**Densities of states near the Fermi level of crystals of space group P3m1 from calculation**

We calculated the densities of states near the Fermi level of 9 crystals of space group P3m1 using PBEsol as implemented in Elk, and the results are collected in the following table. The geometries were taken from earlier relaxations performed with PBE. The mean atomic mass given in the table follows from the composition alone and does not depend on the calculations.

```
crystal      DOS within 0.2 eV of the Fermi level (states/eV per atom)  mean atomic mass (u)
NiIrRu2                                                          1.040                113.26
HfTaC                                                            0.959                123.82
Ni2Pt2IrSi4                                                      0.437                 90.23
InAu                                                             0.411                155.89
TaNbCN                                                           0.406                 74.97
TaNbC                                                            0.296                 95.29
Si3Pb                                                            0.192                 72.86
InBAs2                                                           0.182                 68.87
Ge3Sn                                                            0.096                 84.15
```

A higher density of states near the Fermi level is mostly found in crystals whose mean atomic mass is also higher. For InAu and NiIrRu2 the tendency does not hold. With 155.89 u, the mean atomic mass of InAu is higher than the 113.26 u of NiIrRu2, yet its density of states near the Fermi level, 0.411 states/eV per atom, is lower than 1.040 states/eV per atom.